### Calculated substitution energy and change in volume per atom for manganese-doped crystals

For 14 manganese-doped crystals, I give the substitution energy and change in volume per atom below. These are calculated values, obtained with SevenNet-l3i5 as implemented in SevenNet 0.13.0.

```
crystal,crystal structure,defect,substitution energy (eV),change in volume (%)
InCuSe2,I-42d,"Mn-doped, cell of 32 atoms",-0.01,1.4
CdZnS2,P3m1,"Mn-doped, cell of 32 atoms",0.30,0.4
YGa2N3,P3m1,"Mn-doped, cell of 24 atoms",0.98,0.3
Ga2InN3,P3m1,"Mn-doped, cell of 36 atoms",1.18,0.3
V3Co,Pm-3n,"Mn-doped, cell of 32 atoms",-0.09,0.1
FeNi,P4/mmm,"Mn-doped, cell of 32 atoms",0.12,0.0
TiTa2C3,I4/mmm,"Mn-doped, cell of 30 atoms",3.14,-0.4
FeCoPt2,P4/mmm,"Mn-doped, cell of 32 atoms",0.33,-0.6
Au,fcc,"Mn-doped, cell of 27 atoms",-0.03,-0.8
CdS,rock salt,"Mn-doped, cell of 32 atoms",-0.01,-0.9
WMo,C2/m,"Mn-doped, cell of 24 atoms",0.59,-1.0
Si,I4_1/amd,"Mn-doped, cell of 32 atoms",-0.09,-1.1
Ge2Sn,P3m1,"Mn-doped, cell of 24 atoms",1.09,-1.6
TiAl3,C2/m,"Mn-doped, cell of 24 atoms",0.32,-2.5
```

Sorting by change in volume per atom does not bring the substitution energy into any recognisable order.

The defects are neutral, and their energies are for atoms exchanged with the pure elements.